Calculated transverse speed of sound and minimum optical phonon frequency of crystals that contain antimony

I ran PBE calculations in the unnamed code for 9 crystals that contain antimony, and the table gives the resulting transverse speed of sound and minimum optical phonon frequency.

<table>
<tr><th>crystal</th><th>structure</th><th>transverse speed of sound (km/s)</th><th>min. optical phonon at Γ (cm⁻¹)</th></tr>
<tr><td>Ba2SbPO6</td><td>Fm-3m</td><td>3.223</td><td>-153.46</td></tr>
<tr><td>ScPb2SbO6</td><td>P4/mmm</td><td>3.086</td><td>-133.98</td></tr>
<tr><td>Bi5Sb3</td><td>R3m</td><td>1.395</td><td>27.31</td></tr>
<tr><td>In6SbAs2P3</td><td>P31m</td><td>2.248</td><td>42.86</td></tr>
<tr><td>GaInSb2</td><td>P-4m2</td><td>2.063</td><td>43.74</td></tr>
<tr><td>AlGa2SbAs2</td><td>Pm</td><td>2.728</td><td>44.96</td></tr>
<tr><td>Sr2GaSbO6</td><td>P4/mmm</td><td>3.855</td><td>82.27</td></tr>
<tr><td>InCu2Sb</td><td>P-6m2</td><td>1.983</td><td>100.98</td></tr>
<tr><td>NiSbO3</td><td>R3</td><td>2.938</td><td>111.68</td></tr>
</table>

Comparing the transverse speed of sound with the minimum optical phonon frequency across the table, no consistent relation emerges. Ba2SbPO6 shows the lowest minimum optical phonon frequency (-153.46 cm⁻¹), and NiSbO3 the highest (111.68 cm⁻¹). For clarity, a negative value in the frequency column should be read as an imaginary frequency, which means the structure is not stable as given.